The density of states near the Fermi level, distance to the site's neighbours and change in volume per atom shown here were calculated for 11 point defects in crystals that contain molybdenum with the unnamed code at the PBEsol level.

```
crystal     crystal structure                                             defect  DOS within 0.4 eV of the Fermi level (states/eV per atom)  mean distance to neighbours (Å)  change in volume (%)
W2Mo3Si3                 Ibam                                           16.7% Bi                                                       0.65                            2.708                   6.3
TiNb2MoSi8               C222                         In-doped, cell of 24 atoms                                                       0.38                            2.882                   2.7
W3Mo2N5                    Cm                         Ta-doped, cell of 30 atoms                                                       0.50                            2.170                   0.4
MoN                  P6_3/mmc                                           2.78% Na                                                       0.41                            2.245                   0.2
MoB2                 P6_3/mmc                                            3.12% C                                                       0.30                            1.683                  -0.3
WMo2                CdI2 type                         Ta-doped, cell of 27 atoms                                                       0.55                            2.738                   0.4
V5Mo                    P-3m1                          W-doped, cell of 36 atoms                                                       1.34                            2.604                   0.6
MoP2                   Cmc2_1                                             25% Ag                                                       0.33                            2.677                   5.3
Ti2WMoSi4                Pmm2  6.25% Ge, +1.5% biaxial strain in the (001) plane                                                       0.45                            2.782                   0.5
ReMoTe2S2                Imm2                                           6.25% Sb                                                       0.42                            2.662                   0.6
MoB4                     Immm                          C-doped, cell of 25 atoms                                                       0.12                            1.819                  -0.7
```

W2Mo3Si3 with 16.7% Bi and C-doped MoB4 mark the two ends of the range in change in volume per atom, with 6.3 % and -0.7 %. Most crystals with a larger distance to the site's neighbours also have a larger change in volume per atom, with some exceptions. The trend does not always hold. Ta-doped WMo2 has a larger distance to the site's neighbours than W-doped V5Mo (2.738 Å against 2.604 Å), yet its change in volume per atom is smaller: 0.4 % compared with 0.6 %. Averaged over the 3 crystals that contain silicon, the change in volume per atom is 3.2 %. For the remaining crystals it is 0.8 %.